### Magnesium vacancies: calculated defect formation energy and density of states near the Fermi level

We calculated the defect formation energy and density of states near the Fermi level of 7 magnesium vacancies with PBE in VASP. The results are collected in the table below.

| crystal | crystal structure | defect | defect formation energy (eV) | DOS within 0.4 eV of the Fermi level (states/eV per atom) |
|---|---|---|---|---|
| MgRh | CsCl type | Mg vacancy, cell of 31 atoms | 3.457 | 0.806 |
| Li3Mg2 | C2/m | Mg vacancy, cell of 34 atoms | 0.632 | 0.465 |
| Mg | R-3m | Mg vacancy (site 2 of 2), cell of 26 atoms | 0.855 | 0.459 |
| LiMg | Amm2 | Mg vacancy, −1.5% biaxial strain in the (10-10) plane, cell of 31 atoms | 0.725 | 0.450 |
| Mg2Sn2As3 | R3m | Mg vacancy (3-fold site), cell of 27 atoms | 1.127 | 0.368 |
| Mg3FeB8 | Cmmm | Mg vacancy (site 2 of 2), cell of 23 atoms | 2.051 | 0.342 |
| MgZn2 | cubic Laves | Mg vacancy, cell of 23 atoms | 0.954 | 0.287 |

The Mg vacancy in MgRh has the highest defect formation energy, 3.457 eV. The Mg vacancy in Li3Mg2 has the lowest, 0.632 eV. In this table, the density of states near the Fermi level and the defect formation energy show no clear relation.

Each defect is neutral, and its energy is counted relative to the pure elements, which supply or take up the exchanged atoms.